Table of crystals that contain nickel with c/a ratio, shortest interatomic distance and density

Below are 8 crystals that contain nickel. The columns give their c/a ratio, shortest interatomic distance and density. These values come from PBEsol calculations in the unnamed plane-wave code. The mean atomic mass is not a calculated result. It follows from the formula.

```json
[
  {"crystal": "Ni3Sn2S2 (R-3m)", "c/a": 2.402, "mean atomic mass (u)": 68.23, "shortest distance (Å)": 2.163, "density (g/cm³)": 7.17},
  {"crystal": "NiAgO2 (P6_3/mmc)", "c/a": 4.195, "mean atomic mass (u)": 49.64, "shortest distance (Å)": 1.932, "density (g/cm³)": 7.43},
  {"crystal": "LaNiO3 (R-3c)", "c/a": 2.393, "mean atomic mass (u)": 49.12, "shortest distance (Å)": 1.916, "density (g/cm³)": 7.46},
  {"crystal": "Ni2Si (P6_3/mmc)", "c/a": 1.271, "mean atomic mass (u)": 48.49, "shortest distance (Å)": 2.234, "density (g/cm³)": 7.58},
  {"crystal": "Ni2P (P-62m)", "c/a": 0.572, "mean atomic mass (u)": 49.45, "shortest distance (Å)": 2.181, "density (g/cm³)": 7.63},
  {"crystal": "Ni3N (P6_322)", "c/a": 0.933, "mean atomic mass (u)": 47.52, "shortest distance (Å)": 1.857, "density (g/cm³)": 8.32},
  {"crystal": "NiMoP (P-62m)", "c/a": 0.640, "mean atomic mass (u)": 61.87, "shortest distance (Å)": 2.211, "density (g/cm³)": 8.58},
  {"crystal": "Ni3Sn (P6_3/mmc)", "c/a": 0.803, "mean atomic mass (u)": 73.70, "shortest distance (Å)": 2.503, "density (g/cm³)": 9.85}
]
```

The c/a ratio ranges from 0.572 to 4.195. The low end is Ni2P. The high end is NiAgO2. The c/a ratio mostly falls as the density grows. A few crystals may break this pattern. An exception: Ni3Sn has a density of 9.85 g/cm³, above the 7.63 g/cm³ of Ni2P. Its c/a ratio, 0.803, is larger than the 0.572 of Ni2P.